The distance to the site's neighbours and change in volume per atom of point defects in crystals that contain silicon

Here we compare 10 point defects in crystals that contain silicon by their distance to the site's neighbours and change in volume per atom. The values are not measured but calculated, with CHGNet 0.3.0+D3(BJ) in the chgnet package.

\begin{tabular}{lrrrr}
\hline
crystal & crystal structure & defect & mean distance to neighbours (Å) & change in volume (\%) \\
\hline
SiO2 & P3\_221 & 16.7\% B & 1.461 & -6.0 \\
SiGe2Sn3N8 & C2/m & Sb-doped, cell of 28 atoms & 2.104 & 0.4 \\
TiSiC2 & P3m1 & Al-doped, cell of 48 atoms & 1.994 & 0.4 \\
SiSnC2 & P-4m2 & B-doped, cell of 32 atoms & 2.087 & 0.9 \\
SiSn & P3m1 & 16.7\% Al & 2.659 & 0.9 \\
BaSi6N8O & Imm2 & V-doped, cell of 32 atoms & 1.799 & 1.2 \\
MgSiN2 & R3m & O-doped, cell of 28 atoms & 1.880 & 1.6 \\
Si3GeO8 & Cmmm & Al-doped, cell of 24 atoms & 1.873 & 1.9 \\
TiSiO4 & F-43m & 25\% Al & 1.742 & 3.1 \\
In2Si2O7 & C2/m & Bi-doped, cell of 33 atoms & 2.100 & 3.7 \\
\hline
\end{tabular}

There is no obvious connection here between distance to the site's neighbours and change in volume per atom. Of all the crystals listed, Bi-doped In2Si2O7 has the largest change in volume per atom (3.7 %) and SiO2 with 16.7% B the smallest (−6.0 %).